This table shows the electron affinity and band gap of 13 films with (100) faces. None of the values is measured: all were calculated in GPAW with HSE06@PBE. These calculations start from structures that had been relaxed with PBEsol, not with the method used for the values themselves.

\begin{tabular}{lrrrr}
\hline
crystal & crystal structure & film & electron affinity (eV) & band gap (eV) \\
\hline
GaIn2P3(100) & Imm2 & 6.1 Å & 4.474 & 1.182 \\
Al2GaAs3(100) & I-4m2 & 10.0 Å & 4.212 & 1.375 \\
Ga2SeS(100) & Pmn2\_1 & 7.5 Å & 4.184 & 2.073 \\
AlIn2N3(100) & Cmc2\_1 & 15.3 Å & 4.146 & 1.885 \\
GaAlP2(100) & Pmn2\_1 & 7.7 Å & 3.566 & 2.596 \\
SrZnNF(100) & P4/nmm & 7.3 Å & 3.314 & 2.103 \\
AlGaO3(100) & – & 12 Å, Al at the surface & 3.178 & 4.985 \\
NaLaCd4P4(100) & P2/m & 14.0 Å & 2.954 & 1.629 \\
HfO2(100) & rutile & 4.8 Å & 2.882 & 6.002 \\
Si5Sn(100) & I-4m2 & 4.0 Å, H-capped & 2.878 & 2.235 \\
PbClF(100) & P4/nmm & 8.1 Å & 2.581 & 4.909 \\
SiGe(100) & Imm2 & 3.9 Å, H-capped & 2.551 & 2.861 \\
CsHF2(100) & I4/mcm & 15.3 Å & 0.848 & 8.422 \\
\hline
\end{tabular}

- The electron affinity ranges from 0.848 eV for CsHF2(100) to 4.474 eV for GaIn2P3(100).
- The band gap and the electron affinity tend to move in opposite directions: where the band gap is larger, the electron affinity is mostly smaller.
- GaAlP2(100) and NaLaCd4P4(100) are one example that goes against this tendency. GaAlP2(100) has the larger band gap (2.596 eV against 1.629 eV), but its electron affinity is larger: 3.566 eV against 2.954 eV.
- AlGaO3(100) and Si5Sn(100) also go against the tendency. AlGaO3(100) has the larger band gap of the two, 4.985 eV compared with 2.235 eV, but its electron affinity of 3.178 eV is larger than the 2.878 eV of Si5Sn(100).
- The mean electron affinity is 2.248 eV for the 3 crystals that contain fluorine, and 3.502 eV for those that do not.